Computed values of volume per atom, phonon-limited resistivity at 300 K and electron mean free path at 300 K for crystals of three elements

The table below lists the volume per atom, phonon-limited resistivity at 300 K and electron mean free path at 300 K of 7 crystals of three elements, as calculated with PBEsol in the unnamed code.

| crystal | structure | volume per atom (Å³) | resistivity from phonons at 300 K (μΩ cm) | electron mean free path at 300 K (nm) |
|---|---|---|---|---|
| CuAgSb2 | P-3m1 | 20.93 | 15 | 7.07 |
| LaRuSi3 | I4mm | 17.71 | 23 | 7.88 |
| NiPtGe2 | Pmc2_1 | 14.63 | 19 | 9.99 |
| Hf2GaC | R-3m | 15.83 | 16 | 11.04 |
| Ta2Nb4C3 | P-3m1 | 13.75 | 27 | 11.28 |
| ZrNb3N4 | P-6m2 | 10.73 | 23 | 12.91 |
| W2SiGe | P-6m2 | 15.13 | 14 | 14.90 |

The largest volume per atom in the table is found for CuAgSb2, at 20.93 Å³, and the smallest volume per atom for ZrNb3N4, at 10.73 Å³. A tendency can be seen in the table: where the volume per atom is larger, the electron mean free path at 300 K is usually shorter. Exceptions do occur. For W2SiGe, a volume per atom of 15.13 Å³ is found together with an electron mean free path at 300 K of 14.90 nm, and for Ta2Nb4C3, a volume per atom of 13.75 Å³ together with an electron mean free path at 300 K of 11.28 nm. Thus W2SiGe has the larger volume per atom, but its electron mean free path at 300 K is longer.